Calculations with PBE, run in Quantum ESPRESSO 7.5, supply the outward shift of the neighbours, gap between filled and empty levels and maximum shift of a host atom of the 7 point defects in crystals that contain silicon in the table.

```json
[
  {"crystal": "SiPbC2", "crystal structure": "R3m", "defect": "Si-on-Pb antisite, −1% biaxial strain in the (0001) plane, cell of 28 atoms", "mean outward shift of neighbours (Å)": -0.28, "gap between filled and empty levels (eV)": 0.72, "max. shift of a host atom (Å)": 0.3},
  {"crystal": "Si5GeN8", "crystal structure": "Pm", "defect": "N vacancy (site 6 of 8), cell of 27 atoms", "mean outward shift of neighbours (Å)": -0.03, "gap between filled and empty levels (eV)": 0.00, "max. shift of a host atom (Å)": 0.0},
  {"crystal": "W2MoSi6", "crystal structure": "C222", "defect": "W-on-Si antisite (next to 3 Mo, 5 Si and 2 W), cell of 36 atoms", "mean outward shift of neighbours (Å)": 0.02, "gap between filled and empty levels (eV)": 0.00, "max. shift of a host atom (Å)": 0.1},
  {"crystal": "Si3Ge5Sn2", "crystal structure": "Cm", "defect": "Ge-on-Si antisite (site 2 of 3), cell of 30 atoms", "mean outward shift of neighbours (Å)": 0.05, "gap between filled and empty levels (eV)": 0.03, "max. shift of a host atom (Å)": 0.1},
  {"crystal": "Si2GeN4", "crystal structure": "P2_1/m", "defect": "Ge vacancy, cell of 27 atoms", "mean outward shift of neighbours (Å)": 0.09, "gap between filled and empty levels (eV)": 0.00, "max. shift of a host atom (Å)": 0.1},
  {"crystal": "HfTiSi2O8", "crystal structure": "I-4m2", "defect": "Ti-on-Si antisite (site 2 of 2), cell of 36 atoms", "mean outward shift of neighbours (Å)": 0.14, "gap between filled and empty levels (eV)": 2.53, "max. shift of a host atom (Å)": 0.2},
  {"crystal": "SiC", "crystal structure": "P3m1", "defect": "Si vacancy (site 4 of 5), cell of 39 atoms", "mean outward shift of neighbours (Å)": 0.26, "gap between filled and empty levels (eV)": 0.38, "max. shift of a host atom (Å)": 0.3}
]
```

A mean gap between filled and empty levels of 0.01 eV characterizes the 3 crystals that contain germanium, while the remaining crystals average 0.91 eV. The table shows a tendency for the gap between filled and empty levels to increase along with the maximum shift of a host atom. Compare the Si vacancy in SiC with the Ti-on-Si antisite in HfTiSi2O8: the maximum shift of a host atom of the Si vacancy in SiC, 0.3 Å, exceeds that of the Ti-on-Si antisite in HfTiSi2O8, 0.2 Å, yet the gap between filled and empty levels of the Si vacancy in SiC, 0.38 eV, is smaller than the 2.53 eV of the Ti-on-Si antisite in HfTiSi2O8.